## Computed maximum gap near the Fermi level and maximum atomic spin moment of selected point defects in crystals that contain sodium

Table contents: maximum gap near the Fermi level and maximum atomic spin moment of 11 point defects in crystals that contain sodium, from PBEsol calculations performed with VASP. Input structures were relaxed with PBE in a separate step.

```
crystal	crystal structure	defect	max. gap near the Fermi level (eV)	max. spin moment of an atom (μB)
Na4Li2MnCl8	I4/mmm	far pair of Br dopants, cell of 30 atoms	2.36	4.4
NaLiNbSbO6	R3	Mo-doped, cell of 40 atoms	2.13	0.6
Na2TaNbO6	R3	N-doped, cell of 30 atoms	1.56	0.5
NaBr	rock salt	Te-doped, cell of 32 atoms	2.73	0.4
NaAgCl2	P2/m	Ag vacancy (site 2 of 2), cell of 23 atoms	2.33	0.2
CsNaH2O2	Pm	Na vacancy, cell of 47 atoms	2.69	0.2
NaLiC2	C2	Ba-doped, cell of 24 atoms	2.80	0.1
NaH	I4/mmm	Sr-doped, +1% biaxial strain in the (001) plane, cell of 32 atoms	2.86	0.1
Na2CO3	C2/m	Al-doped, cell of 48 atoms	3.35	0.1
Na2SeO4	Fddd	Na vacancy, cell of 27 atoms	3.36	0.1
Na2BrCl	R-3m	Cl vacancy, cell of 27 atoms	3.05	0.0
```

Na4Li2MnCl8 (far pair of Br dopants) has the largest maximum atomic spin moment in the table (4.4 μB), and the Cl vacancy in Na2BrCl has the smallest maximum atomic spin moment (0.0 μB). A larger maximum atomic spin moment is mostly accompanied by a smaller maximum gap near the Fermi level. Na4Li2MnCl8 (far pair of Br dopants) deviates from this trend: its maximum atomic spin moment (4.4 μB) exceeds that of N-doped Na2TaNbO6 (0.5 μB), yet its maximum gap near the Fermi level (2.36 eV) is larger than that of N-doped Na2TaNbO6 (1.56 eV). Crystals that contain lithium (3 in total) show a mean maximum atomic spin moment of 1.7 μB, compared with 0.2 μB for the others.